Below are the minimum direct gap, effective hole mass and effective electron mass of 6 crystals that contain nitrogen. None of these numbers comes from experiment. They were all calculated in CP2K 2026.2 at the LDA level. The structures used here were not relaxed with the same method. They had been relaxed with PBEsol first.

| crystal | structure | minimum direct gap (eV) | hole mass (mₑ) | electron mass (mₑ) |
|---|---|---|---|---|
| InAlN2 | R3m | 0.9 | 0.358 | 0.14 |
| B3PN2 | Cm | 1.7 | 0.654 | 0.48 |
| AlGa3In2N6 | Cm | 1.1 | 0.357 | 0.13 |
| YSc2In3N6 | Cm | 1.4 | 0.560 | 0.20 |
| YGa4BN6 | P3m1 | 1.8 | 1.143 | 0.23 |
| GaAlN2 | Pmc2_1 | 3.0 | 0.607 | 0.25 |

Which crystal has the largest minimum direct gap? It is GaAlN2, at 3.0 eV. The smallest belongs to InAlN2, at 0.9 eV. Now compare minimum direct gap and effective hole mass. Crystals with a larger minimum direct gap mostly have a larger effective hole mass as well. This is a tendency, not a strict rule.

Not every pair follows the trend. For AlGa3In2N6 the minimum direct gap is 1.1 eV and the effective hole mass is 0.357 mₑ. For InAlN2 they are 0.9 eV and 0.358 mₑ. So AlGa3In2N6 has the larger minimum direct gap, but its effective hole mass is smaller. Split the table in two. The 3 crystals that contain indium have a mean minimum direct gap of 1.1 eV. The others have a mean of 2.2 eV.